We calculated the band gaps of 8 crystals that contain mercury with mTASK, using VASP, and the results are given below. Structural relaxation had been done separately, with r2SCAN. The mean atomic mass came from the formula, not from the calculations.

```json
[
  {"crystal": "Cd3HgS4", "structure": "Pm-3m", "mean atomic mass (u)": 83.3, "band gap (eV)": 0.0},
  {"crystal": "CdHgS2", "structure": "P4/mmm", "mean atomic mass (u)": 94.3, "band gap (eV)": 0.0},
  {"crystal": "CdHg3S4", "structure": "Pm-3m", "mean atomic mass (u)": 105.3, "band gap (eV)": 0.0},
  {"crystal": "HgCdTe2", "structure": "Pmc2_1", "mean atomic mass (u)": 142.1, "band gap (eV)": 0.8},
  {"crystal": "Mg3Hg2Se5", "structure": "I-4m2", "mean atomic mass (u)": 86.9, "band gap (eV)": 1.7},
  {"crystal": "Mg3Hg2S5", "structure": "I-4m2", "mean atomic mass (u)": 63.4, "band gap (eV)": 2.2},
  {"crystal": "Ca2HgC3N6", "structure": "C2/m", "mean atomic mass (u)": 33.4, "band gap (eV)": 2.2},
  {"crystal": "HgSn2C3N6", "structure": "C2/m", "mean atomic mass (u)": 46.5, "band gap (eV)": 2.7}
]
```

Taken as a group, the 4 crystals that contain cadmium averaged 0.2 eV in band gap, the remaining ones 2.2 eV. A larger band gap tended to go with a lower mean atomic mass. HgCdTe2 and Cd3HgS4 went against this. HgCdTe2 had the larger band gap, 0.8 eV against 0.0 eV, but its mean atomic mass, 142.1 u, was higher than the 83.3 u of Cd3HgS4.